The table below lists the ionisation energy, mean nearest-neighbour distance and surface energy of 9 films that contain oxygen, calculated with PBE in Quantum ESPRESSO.

```
crystal	crystal structure	film	ionisation energy (eV)	mean nearest-neighbour distance (Å)	surface energy (J/m²)
Ga2O3(100)	C2/m	6.1 Å	7.1	1.89	0.4
NbMnO4(100)	I-4m2	7.9 Å	5.7	1.90	0.4
MgZnO2(010)	C2/m	6.1 Å	5.0	2.01	1.6
LaBO3(010)	P2_1/m	5.1 Å	6.5	1.56	0.9
MgTi2O5(010)	Cmcm	9.8 Å	7.6	1.87	1.1
YScO3(11-20)	P3m1	3.5 Å	5.0	2.02	1.1
YTaO4(010)	P2/c	11.1 Å	7.5	1.96	0.6
HfGeN2O(010)	Cc	12.5 Å	4.5	1.83	1.3
KCaCO3F(11-20)	P-6m2	7.7 Å	5.7	1.78	0.4
```

For these crystals, knowing the mean nearest-neighbour distance gives little indication of the surface energy. The largest mean nearest-neighbour distance in the table belongs to YScO3(11-20), at 2.02 Å. The smallest belongs to LaBO3(010), at 1.56 Å.